# Calculated bulk modulus, minimum optical phonon frequency, Young's modulus and maximum zone-centre phonon frequency without LO shift for crystals of space group Pmn2_1

Using MACE and MACE-MPA-0, the bulk modulus, minimum optical phonon frequency, Young's modulus and maximum zone-centre phonon frequency without LO shift were calculated for 12 crystals of space group Pmn2_1, as listed in the table below.

| crystal | bulk modulus (GPa) | min. optical phonon at Γ (cm⁻¹) | Young's modulus (GPa) | max. phonon at Γ, no LO shift (cm⁻¹) |
|---|---|---|---|---|
| MnRuP2 | 189 | 110.98 | 264.0 | 379 |
| SrMgB8 | 148 | 92.56 | 204.6 | 933 |
| ZrNiSi2 | 149 | 109.05 | 174.8 | 373 |
| CoPtB2 | 197 | 70.95 | 172.2 | 650 |
| Sc2SnPbO6 | 140 | 64.12 | 160.9 | 606 |
| CoPdSiGe | 148 | 89.72 | 157.3 | 364 |
| CoPdGe2 | 132 | 79.75 | 138.8 | 242 |
| GaNi2As | 111 | 79.92 | 114.0 | 234 |
| Al2SbAs | 62 | 63.07 | 73.5 | 319 |
| HfNiSiGe | 97 | 54.93 | 67.3 | 306 |
| MnGaFeBi | 58 | 55.95 | 63.5 | 224 |
| Li2ZnSnS4 | 40 | 57.41 | 49.6 | 389 |

Crystals with a higher Young's modulus mostly have a higher bulk modulus as well. SrMgB8 and CoPtB2 go against this: SrMgB8 has a Young's modulus of 204.6 GPa and CoPtB2 one of 172.2 GPa, but the bulk modulus is 148 GPa for SrMgB8 and 197 GPa for CoPtB2, so that of SrMgB8 is lower. Looking at the Young's modulus, Li2ZnSnS4 is at the low end of the table with 49.6 GPa and MnRuP2 at the high end with 264.0 GPa.

Keep in mind that these calculations say nothing about whether each crystal can be made. Some are known only from calculations.